Table of density of states near the Fermi level, substitution energy, distance to the site's neighbours and change in volume per atom for hafnium-doped crystals

Below are 8 hafnium-doped crystals with their density of states near the Fermi level, substitution energy, distance to the site's neighbours and change in volume per atom. The values come from PBEsol calculations run in VASP.

```
crystal   crystal structure                      defect  DOS within 0.4 eV of the Fermi level (states/eV per atom)  substitution energy (eV)  mean distance to neighbours (Å)  change in volume (%)
ZrTa2C3               P-3m1  Hf-doped, cell of 24 atoms                                                       0.29                     −0.19                            2.292                 −0.34
ZrCuSiAs             P4/nmm  Hf-doped, cell of 32 atoms                                                       0.19                      0.33                            2.756                 −0.20
ScCo3B2              P6/mmm  Hf-doped, cell of 36 atoms                                                       0.58                     −0.34                            2.822                 −0.09
ZrAg                   R-3m  Hf-doped, cell of 32 atoms                                                       0.91                      0.13                            2.997                 −0.06
GaIn2Sb3               P3m1  Hf-doped, cell of 24 atoms                                                       0.27                      1.19                            2.771                  0.09
NbW2            cubic Laves  Hf-doped, cell of 24 atoms                                                       0.90                     −1.01                            3.128                  0.52
TiAl6W                 C2/m  Hf-doped, cell of 48 atoms                                                       0.31                      0.25                            2.814                  0.75
ZnCu              CsCl type  Hf-doped, cell of 32 atoms                                                       0.33                      0.79                            2.634                  2.62
```

As a rule here, the distance to the site's neighbours is larger in crystals whose density of states near the Fermi level is higher. Compare Hf-doped ZrTa2C3 with Hf-doped ZrCuSiAs. With 0.29 states/eV per atom against 0.19 states/eV per atom, Hf-doped ZrTa2C3 has the higher density of states near the Fermi level. Its distance to the site's neighbours, however, is smaller, at 2.292 Å against 2.756 Å. The density of states near the Fermi level is highest for Hf-doped ZrAg, at 0.91 states/eV per atom, and lowest for Hf-doped ZrCuSiAs, at 0.19 states/eV per atom.

The defects carry no charge. Atoms removed or added are exchanged with the pure elements.